For 19 crystals of space group Imm2, the formation energy and minimum optical phonon frequency were calculated with MACE-MPA-0 in MACE. The values are given below. Values of mean atomic mass follow directly from the chemical formula.

| crystal | formation energy (eV/atom) | min. optical phonon at Γ (cm⁻¹) | mean atomic mass (u) |
|---|---|---|---|
| AgAu3Bi4O8 | -0.874 | 21.72 | 103.9 |
| FeCoPt | -0.097 | 129.63 | 103.3 |
| EuAlGa2Pt | -0.766 | 65.03 | 102.7 |
| Hf2AlC | -0.222 | 86.43 | 99.0 |
| AlBi3O6 | -1.682 | -130.37 | 75.0 |
| Ni3Pd | 0.070 | 104.30 | 70.6 |
| In4BAsP4 | -0.027 | 35.22 | 66.9 |
| GaIn2P3 | -0.285 | 73.99 | 65.4 |
| RbLaPdO3 | -1.942 | -100.26 | 63.1 |
| NiIrRuSi6 | -0.402 | 61.51 | 57.8 |
| MnFeCo2 | 0.039 | 108.00 | 57.2 |
| Na2Sb2SeO3 | -1.213 | -322.18 | 52.1 |
| TiNbP2 | -1.056 | 155.17 | 50.7 |
| Mg7Se6S | -1.281 | 40.09 | 48.3 |
| ZrNb2V2N5 | -1.096 | -146.63 | 44.9 |
| Ga3Fe3N4Cl4 | -0.260 | 60.37 | 41.0 |
| Ti3Al8Mo | -0.369 | 101.69 | 38.0 |
| CaHfAl2O6 | -3.255 | -154.45 | 36.9 |
| Si3Sn2O10 | -2.335 | -34.85 | 32.1 |

As a rule, the minimum optical phonon frequency rises with the formation energy in this table. In4BAsP4 and TiNbP2 run against this. In4BAsP4 has the higher formation energy (-0.027 eV/atom against -1.056 eV/atom), but its minimum optical phonon frequency, 35.22 cm⁻¹, is lower than the 155.17 cm⁻¹ of TiNbP2.

Of all entries, the minimum optical phonon frequency is highest for TiNbP2, at 155.17 cm⁻¹, and lowest for Na2Sb2SeO3, at -322.18 cm⁻¹. Averaged over the 6 crystals that contain oxygen, the minimum optical phonon frequency is -120.06 cm⁻¹. Over the remaining crystals it is 67.29 cm⁻¹.

Where a phonon frequency is given as negative in the table, an imaginary frequency is meant, and the structure cannot be taken as stable in this form.